### Calculated maximum shift of a host atom and outward shift of the neighbours of point defects in crystals that contain oxygen

Listed below are the maximum shift of a host atom and outward shift of the neighbours of 8 point defects in crystals that contain oxygen, as calculated using MACE-MPA-0 and the MACE code.

```
crystal      crystal structure                                                                               defect  max. shift of a host atom (Å)  mean outward shift of neighbours (Å)
KNaLi6Pb2O8                 P1                                    Pb-on-Li antisite (site 6 of 6), cell of 36 atoms                            0.6                                  0.29
TiO2                  I4_1/amd                                                         Ti vacancy, cell of 29 atoms                            0.3                                  0.22
BaTiO3                    Amm2                                                         Ba vacancy, cell of 29 atoms                            0.1                                  0.06
ZrHfO4                   P-4m2  O vacancy (10-fold site), +2.4% biaxial strain in the (001) plane, cell of 47 atoms                            0.2                                 −0.02
Mg2ZnO3                  P-3m1                                                  Mg-on-Zn antisite, cell of 24 atoms                            0.0                                 −0.03
Sr2ZrTiO6                 I4/m                                                  Ti-on-Zr antisite, cell of 40 atoms                            0.1                                 −0.10
MgZnO2                   I-42d                O vacancy, +0.75% biaxial strain in the (001) plane, cell of 31 atoms                            0.3                                 −0.13
WO3                    P-42_1m                                                          W vacancy, cell of 31 atoms                            2.0                                 −0.26
```

Within this set, the maximum shift of a host atom does not vary in any consistent way with the outward shift of the neighbours. Of all entries, the W vacancy in WO3 shows the largest maximum shift of a host atom, 2.0 Å, and the Mg-on-Zn antisite in Mg2ZnO3 the smallest, 0.0 Å.